For 11 crystals of space group I4_1md, the table gives the formation energy, elastic constant C33 and elastic constant C12. These values come from calculations with SevenNet-0, carried out in SevenNet 0.13.0.

| crystal | formation energy (eV/atom) | C33 (GPa) | C12 (GPa) |
|---|---|---|---|
| CrMoB2 | −0.5751 | 425 | 223.41 |
| TiMoB2 | −0.8855 | 410 | 195.75 |
| YTaO4 | −3.2090 | 358 | 16.02 |
| FeMoB2 | −0.4799 | 305 | 182.84 |
| NbP | −0.9620 | 229 | 158.60 |
| WAs | 0.0612 | 195 | 231.00 |
| TaAs | −0.4764 | 171 | 181.38 |
| MoAs | −0.1579 | 160 | 797.52 |
| NbAs | −0.6101 | 148 | 160.87 |
| LaAuSi | −0.8474 | 124 | 69.54 |
| Al2TeS2 | −0.9221 | 34 | 7.43 |

If we compare the elastic constant C12 with the formation energy, we find that the two rise together for the most part. One exception is CrMoB2 compared with TaAs. Although the elastic constant C12 of CrMoB2 is higher, at 223.41 GPa against 181.38 GPa, its formation energy of −0.5751 eV/atom is lower than the −0.4764 eV/atom of TaAs.